**Computed maximum gap near the Fermi level, substitution energy and change in volume per atom of point defects in crystals that contain calcium**

For 10 point defects in crystals that contain calcium, the maximum gap near the Fermi level, substitution energy and change in volume per atom given here were obtained from calculations with r2SCAN, performed in VASP.

| crystal | crystal structure | defect | max. gap near the Fermi level (eV) | substitution energy (eV) | change in volume (%) |
|---|---|---|---|---|---|
| CaH2CClO3 | C2/m | Mg-doped, cell of 32 atoms | 3.810 | 2.2 | −3.322 |
| CaCrF4 | I4/mcm | O-doped, cell of 24 atoms | 1.061 | 1.3 | −2.316 |
| CaMg2Bi2 | P-3m1 | Ge-doped, cell of 30 atoms | 1.063 | 1.0 | −1.788 |
| CaH2 | Pnma | Y-doped, cell of 24 atoms | 3.344 | 0.7 | −0.616 |
| SrCaO2 | R-3m | N-doped, cell of 28 atoms | 1.771 | 5.6 | 0.898 |
| CaSe | rock salt | Pb-doped, cell of 32 atoms | 2.674 | 3.4 | 0.994 |
| Ca3LiMgB3N6 | R-3m | C-doped, cell of 28 atoms | 1.513 | 4.2 | 1.409 |
| CaC2 | C2/c | P-doped, cell of 24 atoms | 1.725 | 1.2 | 1.589 |
| Ca3CdO4 | Cmmm | P-doped, cell of 32 atoms | 1.727 | 7.2 | 4.835 |
| CaWO4 | I4_1/a | Ba-doped, cell of 24 atoms | 4.615 | 0.6 | 7.033 |

No evident connection between the maximum gap near the Fermi level and the change in volume per atom can be discerned in these data. The largest change in volume per atom in the table belongs to Ba-doped CaWO4, with 7.033 %. The smallest change in volume per atom is that of Mg-doped CaH2CClO3, with −3.322 %.

The defects are neutral, and their energies correspond to the exchange of atoms with the elements in their pure form.